This entry records elastic constant C33 and shear modulus of 15 crystals of space group I-4m2 that contain silicon. The values were calculated with MACE-MPA-0, using MACE.

```
crystal     C33 (GPa)  shear modulus (GPa)
Si2Ge3Pb        66.12                21.19
ScTaSi2O8      456.51                95.43
ErNiCuSi2      208.01                66.98
LuTaSi2O8      453.65                98.60
ZrSiO4         315.41                64.57
ErNiRuSi2      235.24                68.00
Si2Sn          105.38                29.60
Si9C           145.64                44.87
HfCoNiSi2      273.10                86.34
ZrNbSi2O8      436.18                86.40
NbSi2BiO8      413.17                61.70
SiGeO4         246.16               106.05
HfSiGeSnO8     402.62                75.65
Si2Ge          118.65                44.72
SiGe           120.02                45.38
```

The highest elastic constant C33 was found for ScTaSi2O8, at 456.51 GPa. The lowest elastic constant C33 was that of Si2Ge3Pb, at 66.12 GPa. A tendency showed between elastic constant C33 and shear modulus: the two mostly rose together. The comparison of NbSi2BiO8 with SiGeO4 ran the other way. With 413.17 GPa against 246.16 GPa, NbSi2BiO8 had the higher elastic constant C33, yet its shear modulus of 61.70 GPa was lower than the 106.05 GPa of SiGeO4. Of the crystals listed, 7 contain oxygen. Their mean elastic constant C33 was 389.10 GPa, that of the others 159.02 GPa.